Calculations with HSE06+D3(BJ) in the unnamed plane-wave code gave band gaps for 20 crystals that contain indium. The table collects the results. The crystal structures had been relaxed beforehand with PBE. The mean atomic mass is not a calculated result. It follows from the formula.

```json
[
  {"crystal": "In6BiSb", "structure": "P-6m2", "mean atomic mass (u)": 127, "band gap (eV)": 0.0},
  {"crystal": "AlIn4Sb3P2", "structure": "R3m", "mean atomic mass (u)": 91, "band gap (eV)": 0.0},
  {"crystal": "In2SbP", "structure": "P3m1", "mean atomic mass (u)": 96, "band gap (eV)": 0.0},
  {"crystal": "GaIn2As2N", "structure": "P3m1", "mean atomic mass (u)": 77, "band gap (eV)": 0.0},
  {"crystal": "AlIn4Sb3N2", "structure": "R3m", "mean atomic mass (u)": 88, "band gap (eV)": 0.0},
  {"crystal": "In7Sb3As3P", "structure": "P1", "mean atomic mass (u)": 102, "band gap (eV)": 0.2},
  {"crystal": "GaIn2As2P", "structure": "P3m1", "mean atomic mass (u)": 80, "band gap (eV)": 0.3},
  {"crystal": "InAlSb2", "structure": "R3m", "mean atomic mass (u)": 96, "band gap (eV)": 0.7},
  {"crystal": "GaIn3AsP3", "structure": "Cm", "mean atomic mass (u)": 73, "band gap (eV)": 0.9},
  {"crystal": "AlInAs2", "structure": "R3m", "mean atomic mass (u)": 73, "band gap (eV)": 0.9},
  {"crystal": "Al2In2As3P", "structure": "Fmm2", "mean atomic mass (u)": 67, "band gap (eV)": 1.5},
  {"crystal": "InCuO2", "structure": "R-3m", "mean atomic mass (u)": 53, "band gap (eV)": 1.5},
  {"crystal": "AlGaIn2AsP3", "structure": "Cm", "mean atomic mass (u)": 62, "band gap (eV)": 1.5},
  {"crystal": "YSc2InN4", "structure": "R3m", "mean atomic mass (u)": 44, "band gap (eV)": 1.8},
  {"crystal": "Sc4AlInN6", "structure": "C2/m", "mean atomic mass (u)": 34, "band gap (eV)": 2.0},
  {"crystal": "Al2In2AsP3", "structure": "Fmm2", "mean atomic mass (u)": 56, "band gap (eV)": 2.0},
  {"crystal": "Al2GaInAsP3", "structure": "Cm", "mean atomic mass (u)": 51, "band gap (eV)": 2.1},
  {"crystal": "ScInCdO4", "structure": "R3m", "mean atomic mass (u)": 48, "band gap (eV)": 2.6},
  {"crystal": "GaInO3", "structure": "P6_3/mmc", "mean atomic mass (u)": 47, "band gap (eV)": 2.9},
  {"crystal": "ScInN2", "structure": "R-3m", "mean atomic mass (u)": 47, "band gap (eV)": 3.0}
]
```

The 6 crystals that contain antimony have a mean band gap of 0.1 eV. For the others the mean is 1.6 eV. Crystals with a larger band gap mostly have a lower mean atomic mass. The rule has exceptions. One exception is InAlSb2. Its band gap of 0.7 eV exceeds the 0.0 eV of GaIn2As2N. Its mean atomic mass, 96 u, is nevertheless higher than the 77 u of GaIn2As2N.